Each row of the table is one of 7 single layers. The work function and density of states near the Fermi level are given for each. The calculations used PBE+D3(BJ) and were run in GPAW.

| crystal | work function (eV) | DOS within 0.2 eV of the Fermi level (states/eV per atom) |
|---|---|---|
| ZrTiSn2Se8 | 5.7 | 0.22 |
| Nb2NiS5 | 5.6 | 0.23 |
| ZrTaSnS6 | 5.6 | 0.25 |
| ZrTeSe | 4.9 | 0.26 |
| ReMo2S6 | 4.3 | 0.50 |
| ZrHfNbTe6 | 4.6 | 0.53 |
| NbIN | 3.7 | 0.57 |

In this set, NbIN has the highest density of states near the Fermi level: 0.57 states/eV per atom. ZrTiSn2Se8 lies at the other end, with 0.22 states/eV per atom. A rough rule holds in this set. A larger work function tends to come with a lower density of states near the Fermi level. Treat it as a tendency only. Here is a case that breaks the rule. ZrHfNbTe6 has a work function of 4.6 eV, ReMo2S6 one of 4.3 eV. So the work function is larger for ZrHfNbTe6. Its density of states near the Fermi level is 0.53 states/eV per atom, though, and that is higher than 0.50 states/eV per atom for ReMo2S6.